optB88-vdW calculations in SIESTA supply the transverse speed of sound and Poisson's ratio for the 14 elemental crystals of this table.

| crystal | structure | transverse speed of sound (km/s) | Poisson's ratio |
|---|---|---|---|
| Au | fcc | 1.16 | 0.42 |
| Cd | R-3m | 1.03 | 0.41 |
| Pt | fcc | 1.50 | 0.41 |
| Te | Pm-3m | 1.47 | 0.38 |
| Ag | hcp | 1.64 | 0.37 |
| Al | fcc | 2.78 | 0.36 |
| Cu | hcp | 2.36 | 0.35 |
| Ni | fcc | 3.27 | 0.31 |
| Pm | fcc | 1.71 | 0.29 |
| La | fcc | 1.54 | 0.28 |
| Te | P3_121 | 2.01 | 0.27 |
| Ir | fcc | 3.00 | 0.25 |
| Ru | fcc | 3.89 | 0.25 |
| C | diamond | 12.12 | 0.07 |

As a rule, the Poisson's ratio is lower where the transverse speed of sound is higher, with some exceptions. One exception is Al. It has a higher transverse speed of sound than La, 2.78 km/s against 1.54 km/s, but a higher Poisson's ratio, 0.36 against 0.28. Au has the highest Poisson's ratio in the table (0.42). The lowest belongs to C (0.07).